**Band gaps for a set of crystals of space group Imma**

This table collects calculated band gaps for 14 crystals of space group Imma. The calculations were carried out in GPAW with HSE06@PBE. Before these calculations, the structures were relaxed using a different method, r2SCAN. The mean atomic mass in the table is not a calculated result, as it follows directly from the chemical formula.

| crystal | mean atomic mass (u) | band gap (eV) |
|---|---|---|
| BaPbO3 | 79 | 0.48 |
| SnSeS | 77 | 1.10 |
| Cd2AgCCl | 76 | 2.05 |
| ZrSnS4 | 56 | 1.16 |
| LiWBiO6 | 55 | 2.80 |
| LiBiTeO6 | 49 | 1.68 |
| LiTaTeO6 | 46 | 4.16 |
| Ca3SiSe | 45 | 1.03 |
| LiMoBiO6 | 45 | 2.78 |
| Mg2SnO4 | 33 | 4.42 |
| MgAlInO4 | 33 | 4.30 |
| Li2BrCl | 32 | 6.46 |
| ZnAlGaO4 | 32 | 5.09 |
| LiPTeO6 | 29 | 3.61 |

Looking at the band gap, the two ends of the range are Li2BrCl at 6.46 eV and BaPbO3 at 0.48 eV. Broadly speaking, the band gap falls as the mean atomic mass rises, though there are some exceptions. Cd2AgCCl goes against this. Its mean atomic mass is higher than that of Ca3SiSe (76 u against 45 u), yet its band gap is larger (2.05 eV against 1.03 eV).